**Calculated mean nearest-neighbour distance and band gap of crystals that contain tin**

Using Quantum ESPRESSO 7.5 at the PBE+D3(BJ) level, we have calculated the mean nearest-neighbour distance and band gap of 12 crystals that contain tin. The results are collected in the table below. The mean atomic mass requires no calculation, as it is fixed by the chemical formula.

```
crystal    structure  mean nearest-neighbour distance (Å)  mean atomic mass (u)  band gap (eV)
ZnSnN2           R3m                                2.048                  53.0           0.00
MgSnS2          I4mm                                2.513                  51.8           1.22
SnBr4         I4/mmm                                2.602                  87.7           0.17
SnI4            P2/c                                2.854                 125.3           0.25
SnO           Pmn2_1                                2.158                  67.4           1.27
GeSnF8          C2/m                                1.858                  34.3           3.42
Zn4SiSnO8      F-43m                                1.890                  38.3           1.36
SnC         P6_3/mmc                                2.066                  65.4           0.00
SnF4            P2/c                                1.977                  38.9           3.45
MgSn3O4         Amm2                                2.111                  55.6           0.91
SnS2        P6_3/mmc                                2.625                  60.9           0.00
CdSn5O6         Pmm2                                2.192                  66.8           0.00
```

Values of the mean nearest-neighbour distance range from 1.858 Å for GeSnF8 to 2.854 Å for SnI4. In broad terms, the mean nearest-neighbour distance tends to be larger where the mean atomic mass is higher. SnC and MgSnS2 run counter to this tendency. The mean atomic mass of SnC (65.4 u) exceeds that of MgSnS2 (51.8 u), whereas the mean nearest-neighbour distance of SnC (2.066 Å) is smaller than that of MgSnS2 (2.513 Å).